Band gap and volume per atom of crystals of four elements

For 14 crystals of four elements, the table gives the band gap and volume per atom as calculated with r2SCAN+D3(BJ) in the unnamed plane-wave code.

```
crystal             band gap (eV)  volume per atom (Å³)
Ga2SiGeO7 (Cm)               3.65                  10.9
HfTiSi3Ge (C2)               0.00                  15.2
Ca3Ag3As2P (P-6)             0.00                  20.4
Zn2GeSnAs4 (I-4)             0.57                  23.5
Hf3TaSe6S2 (P2/m)            0.00                  23.6
Mg2AsPSe6 (R3)               1.96                  24.2
ZrSn2Se2S4 (C2/m)            0.54                  24.3
BeCu2GeTe4 (I-4)             0.20                  25.1
Zn6Sb3BrCl2 (P31m)           0.00                  27.3
In6SbAs2P3 (P31m)            0.34                  27.7
ZnHgTeSe (R3m)               0.15                  28.5
ScSbTe2Se (R3m)              1.13                  29.2
LaScBr4Cl2 (Pm)              2.67                  29.3
MgZnHgTe3 (Imm2)             1.18                  31.9
```

In this table, band gap and volume per atom show no clear relation.